Calculations with PBE in CP2K 2026.2 provide the volume per atom and density of the 11 crystals that contain platinum gathered in the table below. The column of mean atomic masses is derived from the formulae and does not depend on the calculations.

| crystal | structure | mean atomic mass (u) | volume per atom (Å³) | density (g/cm³) |
|---|---|---|---|---|
| Co2Ni4PtIrSi8 | Pm | 60.29 | 12.834 | 7.801 |
| Al3NiPtIr | P4mm | 87.82 | 13.521 | 10.786 |
| CoPt3Si8 | Cmmm | 72.40 | 15.405 | 7.804 |
| Al8Cu2PtIr | P422 | 60.85 | 15.569 | 6.490 |
| Pt8Si3Ge | P2/m | 143.13 | 16.148 | 14.718 |
| PtIr3Ge4 | Pm | 132.78 | 16.267 | 13.555 |
| InPt5Si | P4/mmm | 159.76 | 16.369 | 16.207 |
| Pt2Ge3 | P-3m1 | 121.61 | 18.591 | 10.862 |
| Li4Pt | Im-3m | 44.57 | 19.724 | 3.752 |
| Pt2NCl | P4_2 | 109.90 | 20.858 | 8.750 |
| CdPtPb | half-Heusler | 171.56 | 24.453 | 11.651 |

Comparing the mean atomic mass with the density, one finds that the two mostly rise together, a higher mean atomic mass going with a higher density in most of the table. Compare CdPtPb and Pt8Si3Ge. Although the mean atomic mass of CdPtPb is higher (171.56 u against 143.13 u), its density (11.651 g/cm³) is lower than the 14.718 g/cm³ of Pt8Si3Ge. The comparison between CdPtPb and Pt8Si3Ge shows that heavier atoms do not by themselves mean a higher density. Each atom in CdPtPb occupies 24.453 Å³, in Pt8Si3Ge only 16.148 Å³, and since density is mean atomic mass divided by volume per atom, this larger volume makes CdPtPb the less dense of the two. Grouping the crystals shows a mean density of 13.045 g/cm³ for the 3 that contain germanium, set against 9.155 g/cm³ for all the others.